## Mean nearest-neighbour distance and density of states near the Fermi level for a set of films with (110) faces that contain carbon

The table lists 16 films with (110) faces that contain carbon with their mean nearest-neighbour distance and density of states near the Fermi level, all calculated with PBEsol in GPAW 26.7.0.

| crystal | crystal structure | film | mean nearest-neighbour distance (Å) | DOS within 0.2 eV of the Fermi level (states/eV per atom) |
|---|---|---|---|---|
| TaNbC2(110) | P4/mmm | 11.1 Å | 2.167 | 0.4 |
| TiTaC2(110) | P4/mmm | 4.4 Å | 2.132 | 0.4 |
| Zr2Ta3C5(110) | – | 8 Å, Zr at the surface | 2.055 | 0.2 |
| Ta2NbC3(110) | – | 9 Å, Nb at the surface | 2.155 | 0.4 |
| Si3C(110) | Imm2 | 16.1 Å | 1.896 | 0.2 |
| Si2GeC(110) | Pmn2_1 | 9.2 Å | 2.006 | 0.2 |
| Si2C(110) | Imma | 3.8 Å | 1.818 | 0.5 |
| HfTaC2(110) | P4/mmm | 4.5 Å | 2.195 | 0.3 |
| Nb6C5(110) | C2/m | 9.0 Å | 2.078 | 0.5 |
| TiC(110) | rock salt | 6.1 Å | 2.023 | 0.2 |
| TaVC2(110) | P4/mmm | 6.5 Å | 2.085 | 0.6 |
| TiTa2C3(110) | I4/mmm | 8.8 Å | 2.108 | 0.2 |
| W6C5(110) | C2/m | 8.7 Å | 2.022 | 0.4 |
| TaC(110) | rock salt | 15.7 Å | 2.179 | 0.3 |
| HfTiC2(110) | P4/mmm | 8.9 Å | 2.175 | 0.2 |
| ZrTa2C3(110) | – | 9 Å, Zr at the surface | 2.184 | 0.4 |

In this table the mean nearest-neighbour distance and the density of states near the Fermi level show no clear relation. TiC(110) and W6C5(110) have nearly the same mean nearest-neighbour distance, 2.023 Å and 2.022 Å, yet their densities of states near the Fermi level clearly differ: 0.2 states/eV per atom and 0.4 states/eV per atom.